### Crystals that contain gallium, with computed transverse speed of sound and Young's modulus

The following values of transverse speed of sound and Young's modulus were computed for 19 crystals that contain gallium. All calculations were performed with PET-OMAD-S in UPET.

```
crystal,structure,transverse speed of sound (km/s),Young's modulus (GPa)
AlGaH6,Imma,4.0,64.4
Al3GaAs2P2,Pm,3.4,100.3
GaBAs2,P-4m2,3.3,142.6
AlGa3In2P6,Cm,3.0,96.8
GaB2SbN2,Cm,3.0,94.8
Ga2InCu3O6,C2/m,2.9,142.6
Ga7Sb3AsP3,R3,2.7,90.7
Ga3SbAsP,Imm2,2.6,88.9
GaInAsP,Pm,2.5,83.6
AlGa4In3As8,Pm,2.4,77.2
GaSb,wurtzite,2.2,66.8
Ga3InSb3P,R3m,2.2,65.9
Ga3InSb3As,R3m,2.1,65.7
YTaGa3Ag3,P-4m2,2.1,107.9
AlGa3In2Sb6,P31m,2.0,58.0
GaIn4Sb3AsP,Cm,2.0,57.3
GaIn2Sb3,Imm2,2.0,56.8
GaAlSb2,R-3m,1.8,51.5
AlGaBi2,P4/mmm,1.1,29.3
```

The transverse speed of sound and the Young's modulus are seen to rise together in most cases, so that crystals with a higher transverse speed of sound tend to show a higher Young's modulus. The trend does not hold for AlGaH6 and YTaGa3Ag3: although AlGaH6 has the higher transverse speed of sound of the two (4.0 km/s against 2.1 km/s), its Young's modulus of 64.4 GPa is lower than the 107.9 GPa of YTaGa3Ag3.